### Table of maximum shift of a host atom, outward shift of the neighbours and defect formation energy for carbon vacancies in crystals that contain nitrogen

Listed are 6 carbon vacancies in crystals that contain nitrogen with their maximum shift of a host atom, outward shift of the neighbours and defect formation energy, as calculated with PET-OMAD-S in UPET 0.3.1.

| crystal | crystal structure | defect | max. shift of a host atom (Å) | mean outward shift of neighbours (Å) | defect formation energy (eV) |
|---|---|---|---|---|---|
| Ti3NbCN3 | R3m | C vacancy, cell of 31 atoms | 0.078 | 0.06 | 0.8 |
| HfTi5C3N3 | Pm | C vacancy (site 2 of 3), cell of 23 atoms | 0.097 | 0.06 | 1.5 |
| Nb3CN2 | P-6m2 | C vacancy, cell of 23 atoms | 0.030 | 0.03 | 1.8 |
| Zr2Hf2C3N | R-3m | C vacancy (next to 3 Hf and 3 Zr), cell of 31 atoms | 0.070 | 0.06 | 2.1 |
| Nb2WCN2 | P3m1 | C vacancy, cell of 23 atoms | 0.023 | 0.01 | 2.4 |
| Ta6C2N | P312 | C vacancy (site 2 of 2), cell of 26 atoms | 0.041 | 0.00 | 2.6 |

The defect formation energy broadly runs against the outward shift of the neighbours: crystals whose outward shift of the neighbours is larger mostly have a lower defect formation energy. The C vacancy in Zr2Hf2C3N departs from this: its outward shift of the neighbours is larger than that of the C vacancy in Nb3CN2 (0.06 Å against 0.03 Å), yet its defect formation energy is higher (2.1 eV against 1.8 eV).

All defects are neutral. Their energies are given for atoms exchanged with the pure elements.